# Calculated maximum atomic spin moment and density of states near the Fermi level of chlorine-doped crystals

This table contains 15 chlorine-doped crystals together with their maximum atomic spin moment and density of states near the Fermi level, each calculated with PBEsol as implemented in VASP.

```
crystal	crystal structure	defect	max. spin moment of an atom (μB)	DOS within 0.4 eV of the Fermi level (states/eV per atom)
CoS2	Pa-3	Cl-doped, cell of 24 atoms	0.8	0.58
NbVIr2O8	Pmmm	Cl-doped, cell of 24 atoms	0.8	0.44
Co2B	I4/mcm	Cl-doped, cell of 24 atoms	0.9	1.05
Mn3SnC	Pm-3m	Cl-doped, cell of 35 atoms	1.1	0.84
K2OsBr6	Fm-3m	Cl-doped, cell of 36 atoms	1.4	0.45
Mg2VO4	spinel	Cl-doped, cell of 28 atoms	1.6	0.36
Ti3CrN4	P4/mmm	Cl-doped, cell of 32 atoms	2.2	0.41
MnCrO4	Cmmm	Cl-doped, cell of 24 atoms	2.4	0.36
MnB2	P6/mmm	Cl-doped, cell of 24 atoms	2.6	0.43
Fe2SeO	Cmmm	Cl-doped, cell of 32 atoms	2.9	0.98
Cr4InCuSe8	F-43m	Cl-doped, cell of 28 atoms	3.0	0.28
In2FeS4	spinel	Cl-doped, cell of 28 atoms	3.1	0.40
BaFeO3	P6_3/mmc	Cl-doped, cell of 30 atoms	3.4	0.29
MgCr5Se8	F-43m	Cl-doped, cell of 28 atoms	3.7	0.29
LiMg6MnO8	P4/mmm	Cl-doped, cell of 32 atoms	4.0	0.08
```

Crystals with a larger maximum atomic spin moment tend to have a lower density of states near the Fermi level, although not without exception. Cl-doped Fe2SeO and Cl-doped NbVIr2O8 do not follow this trend. Cl-doped Fe2SeO has the larger maximum atomic spin moment (2.9 μB against 0.8 μB), but its density of states near the Fermi level is higher (0.98 states/eV per atom against 0.44 states/eV per atom). Likewise, the maximum atomic spin moment of Cl-doped MnB2 (2.6 μB) is larger than that of Cl-doped Mg2VO4 (1.6 μB), while the density of states near the Fermi level of Cl-doped MnB2 (0.43 states/eV per atom) is higher than that of Cl-doped Mg2VO4 (0.36 states/eV per atom).